The table lists the mean nearest-neighbour distance and density of 14 crystals of three elements, calculated with PET-OMAD-S in UPET. The mean atomic mass is given by the composition and needs no calculation.

```
crystal	mean nearest-neighbour distance (Å)	density (g/cm³)	mean atomic mass (u)
TiTa5N3 (Cm)	2.1167	14.218	110.52
ZrHfC2 (R-3m)	2.3144	9.767	73.43
TaBiO4 (I4_1/a)	1.9711	9.529	75.65
YCdPb (half-Heusler)	3.0065	8.107	136.17
La2Mn2I (P-6m2)	2.8099	7.067	102.92
Ag2CO3 (C2/m)	1.6744	6.027	45.96
CuAgI2 (P3m1)	2.6303	5.939	106.30
La2SbP (P4/mmm)	3.1283	5.825	107.64
Sr2AlPd2 (Fdd2)	2.7725	5.804	83.01
YSc4N5 (Immm)	2.2349	4.771	33.88
AuB3P3 (Pm)	1.8456	4.706	46.05
NaNbO3 (P4/mbm)	2.0837	4.580	32.78
Ca4Se3O (Pm-3m)	2.8371	3.756	51.65
P2TeO8 (Pnnm)	1.5887	3.747	28.87
```

Of all entries, La2SbP has the largest mean nearest-neighbour distance (3.1283 Å) and P2TeO8 the smallest mean nearest-neighbour distance (1.5887 Å). Crystals with a larger mean nearest-neighbour distance tend to have a higher mean atomic mass. The tendency does not hold for Ca4Se3O and TiTa5N3. Although Ca4Se3O has a larger mean nearest-neighbour distance, 2.8371 Å against 2.1167 Å, its mean atomic mass of 51.65 u is lower than the 110.52 u of TiTa5N3. Although TiTa5N3 and NaNbO3 are close in mean nearest-neighbour distance (2.1167 Å against 2.0837 Å), their mean atomic masses are 110.52 u and 32.78 u.